## Table of maximum atomic spin moments for crystals of four elements

For 8 crystals of four elements, the maximum atomic spin moments listed here were obtained from calculations with PBE, carried out in VASP. Before these calculations, the structures were relaxed with a different method, PBE+D3(BJ). The mean atomic mass is not a result of the calculations. It follows directly from the chemical formula.

```
crystal    structure  max. spin moment of an atom (μB)  mean atomic mass (u)
TaReSe2S2      P-6m2                               0.3                  98.2
TaReSe2S2       P3m1                               0.2                  98.2
VWSeS3          P3m1                               0.7                  68.3
VMo3Se4S4       P3m1                               0.8                  65.2
VSnSeS3         P3m1                               0.3                  57.5
VMoSeS3         P3m1                               0.7                  53.7
V2WMoS8         P3m1                               0.7                  53.2
V2WMoO10         P-4                               0.9                  38.7
```

The maximum atomic spin moment ranges from 0.2 μB for TaReSe2S2 (P3m1) to 0.9 μB for V2WMoO10. In general, a larger maximum atomic spin moment is accompanied by a lower mean atomic mass, though the relation is not strict. An exception is found in VWSeS3 and VSnSeS3. The maximum atomic spin moment of VWSeS3 is larger (0.7 μB against 0.3 μB), but its mean atomic mass, at 68.3 u, is higher than that of VSnSeS3, at 57.5 u. Another departure concerns VMo3Se4S4 and VMoSeS3. Although VMo3Se4S4 possesses the larger maximum atomic spin moment of the two, 0.8 μB as opposed to 0.7 μB, its mean atomic mass of 65.2 u is higher than that of VMoSeS3, which is 53.7 u. Of the crystals listed, 4 contain molybdenum. Their mean maximum atomic spin moment is 0.8 μB, compared with 0.4 μB for the others.